## Point defects in crystals that contain molybdenum: calculated maximum gap near the Fermi level and maximum shift of a host atom

This table gathers calculated values of maximum gap near the Fermi level and maximum shift of a host atom for 10 point defects in crystals that contain molybdenum. The calculations used GFN1-xTB and were run in tblite.

| crystal | crystal structure | defect | max. gap near the Fermi level (eV) | max. shift of a host atom (Å) |
|---|---|---|---|---|
| WMo3Se8 | P-6m2 | Se interstitial, cell of 37 atoms | 0.71 | 1.41 |
| MoS2 | P6_3/mmc | Li interstitial, cell of 25 atoms | 0.92 | 0.98 |
| Mo2SeS3 | P3m1 | S interstitial, cell of 25 atoms | 0.54 | 0.72 |
| W2MoSe2S4 | – | Se-on-W antisite (next to 4 S and 2 Se), sheet, cell of 27 atoms | 0.83 | 0.22 |
| W3MoSe7S | P3m1 | Se vacancy (site 5 of 7), cell of 35 atoms | 0.31 | 0.21 |
| WMoS4 | – | S vacancy (next to 2 Mo and 1 W), sheet, cell of 35 atoms | 1.10 | 0.19 |
| W2Mo2Se3S5 | Pm | Mo-on-W antisite (next to 4 S and 2 Se), cell of 24 atoms | 1.24 | 0.04 |
| WMoSe2S2 | Cm | Mo-on-W antisite (next to 2 S and 4 Se), cell of 24 atoms | 0.94 | 0.03 |
| W3MoS8 | P-6m2 | Mo-on-W antisite (site 1 of 2), cell of 48 atoms | 0.93 | 0.03 |
| MoSeS | P6_3mc | Se-on-S antisite, +1.5% biaxial strain in the (0001) plane, cell of 24 atoms | 1.17 | 0.02 |

The maximum gap near the Fermi level ranges from 0.31 eV for the Se vacancy in W3MoSe7S to 1.24 eV for the Mo-on-W antisite in W2Mo2Se3S5. Crystals with a larger maximum gap near the Fermi level tend to have a smaller maximum shift of a host atom. The Li interstitial in MoS2 and the Se vacancy in W3MoSe7S go against this trend: the Li interstitial in MoS2 has the larger maximum gap near the Fermi level of the two (0.92 eV against 0.31 eV), yet its maximum shift of a host atom is larger (0.98 Å against 0.21 Å).